**Calculated band gaps of crystals that contain sodium**

The table lists band gaps for 7 crystals that contain sodium, calculated with AM05 in Quantum ESPRESSO. All crystal structures had first been relaxed with r2SCAN. Unlike the other columns, mean atomic mass is taken from the formula rather than calculated.

| crystal | structure | mean atomic mass (u) | band gap (eV) |
|---|---|---|---|
| NaCu4S4 | P-3m1 | 45.05 | 0.00 |
| NaAgO | half-Heusler | 48.95 | 0.00 |
| NaLaTa2O6 | Fm-3m | 61.98 | 0.00 |
| NaIO3 | R3m | 39.58 | 2.30 |
| NaSbO3 | R-3 | 38.55 | 2.98 |
| NaCNO | R3m | 16.25 | 4.60 |
| Na3GaF6 | Fm-3m | 25.27 | 5.67 |

The mean atomic mass is mostly lower where the band gap is larger. Na3GaF6 and NaCNO break the pattern. The band gap of Na3GaF6 is larger (5.67 eV against 4.60 eV), but its mean atomic mass is higher (25.27 u against 16.25 u).